# Crystals that contain fluorine compared by volume per atom and density

We ran PBE+D4 calculations in CP2K for 12 crystals that contain fluorine, and the table gives their volume per atom and density.

| crystal | structure | volume per atom (Å³) | density (g/cm³) |
|---|---|---|---|
| BaHgCl2F2 | R-3m | 26.14 | 4.7 |
| Au4N3F3 | C2 | 14.68 | 10.0 |
| SrZnSbF | P4/nmm | 21.85 | 5.6 |
| CaF2 | Pnma | 12.89 | 3.4 |
| SrZnPF | P4/nmm | 18.16 | 4.6 |
| Ba4P2ClF | C2/m | 32.93 | 4.2 |
| Rb4SrMgZn2F12 | I4/mmm | 16.14 | 4.2 |
| RbKMg2F6 | Fm-3m | 13.84 | 3.4 |
| CaF2 | fluorite | 14.00 | 3.1 |
| CsHgF3 | cubic perovskite | 20.27 | 6.4 |
| MgF2 | rutile | 11.49 | 3.0 |
| CaF2 | P4/mmm | 14.17 | 3.0 |

Crystals with a larger volume per atom mostly have a higher density as well. The tendency does not hold for Ba4P2ClF and Au4N3F3. The volume per atom of Ba4P2ClF is larger, at 32.93 Å³ against 14.68 Å³, but its density is lower: 4.2 g/cm³ against 10.0 g/cm³. The density equals the mean atomic mass divided by the volume per atom. With the mass in u and the volume in Å³, multiplying by 1.6605 gives g/cm³. Of the crystals in the table, 3 contain calcium. Their mean density is 3.2 g/cm³, and that of the others is 5.1 g/cm³.